The calculations used PBE as implemented in CP2K. They were carried out for 9 crystals that contain antimony. The table gives the resulting formation energy and volume per atom. The mean atomic mass depends only on the formula. It is not an output of the calculations.

\begin{tabular}{lrrrr}
\hline
crystal & structure & formation energy (eV/atom) & volume per atom (Å³) & mean atomic mass (u) \\
\hline
BiSbN2Cl2 & Cmmm & 0.31 & 20.7 & 72 \\
GeSb2Te4 & R-3m & 0.00 & 30.8 & 118 \\
Al2In5Sb7 & R3m & -0.12 & 34.9 & 106 \\
GeBiSbS4 & I-4m2 & -0.13 & 24.8 & 76 \\
Ga3InSb4 & P-43m & -0.15 & 32.0 & 101 \\
Al3Ga2InSb6 & P1 & -0.16 & 31.2 & 89 \\
AlGa2Sb3 & Cm & -0.17 & 30.4 & 89 \\
AgSbS2 & C2/c & -0.19 & 24.5 & 73 \\
In5SbAs2P2 & I-4m2 & -0.20 & 29.8 & 91 \\
\hline
\end{tabular}

Crystals with a higher mean atomic mass mostly have a larger volume per atom as well. GeSb2Te4 and Ga3InSb4 go against this tendency. GeSb2Te4 has the higher mean atomic mass, 118 u against 101 u. Yet its volume per atom is smaller, 30.8 Å³ against 32.0 Å³. The mean volume per atom is 32.0 Å³ for the 4 crystals that contain indium. For the rest it is 26.2 Å³. Sorted by volume per atom, the table starts with BiSbN2Cl2 at 20.7 Å³. It ends with Al2In5Sb7 at 34.9 Å³.